**Calculated shear modulus, formation energy, mean nearest-neighbour distance and density of crystals that contain indium**

Below are the shear modulus, formation energy, mean nearest-neighbour distance and density of 8 crystals that contain indium. All values come from SG4 calculations run in VASP 6.6.1.

| crystal | structure | shear modulus (GPa) | formation energy (eV/atom) | mean nearest-neighbour distance (Å) | density (g/cm³) |
|---|---|---|---|---|---|
| InCdAsTe | R3m | 18.3 | -0.2028 | 2.6661 | 5.753 |
| In4GeSb2Te | I-42m | 19.1 | -0.0314 | 2.7032 | 5.620 |
| InSb | zinc blende | 20.0 | -0.0138 | 2.8210 | 5.683 |
| Ga2In5Sb7 | R3m | 20.6 | -0.0110 | 2.7453 | 5.661 |
| Ga3InSb4 | P-43m | 24.8 | -0.0459 | 2.6744 | 5.628 |
| Ga2In5As7 | R3m | 27.3 | -0.1555 | 2.5525 | 5.529 |
| InCu2BSe4 | I-4 | 29.5 | -0.2209 | 2.2230 | 5.875 |
| Ga2In5N7 | R3m | 56.8 | -0.0370 | 2.0596 | 6.740 |

Of all the crystals listed, Ga2In5N7 has the highest shear modulus at 56.8 GPa, while InCdAsTe has the lowest at 18.3 GPa. As a rule of thumb for this table, the larger the mean nearest-neighbour distance, the lower the shear modulus, although the trend is not strict. For Ga2In5Sb7 against InCdAsTe it works the other way: the larger mean nearest-neighbour distance belongs to Ga2In5Sb7 (2.7453 Å against 2.6661 Å), but the shear modulus of Ga2In5Sb7 is higher (20.6 GPa against 18.3 GPa).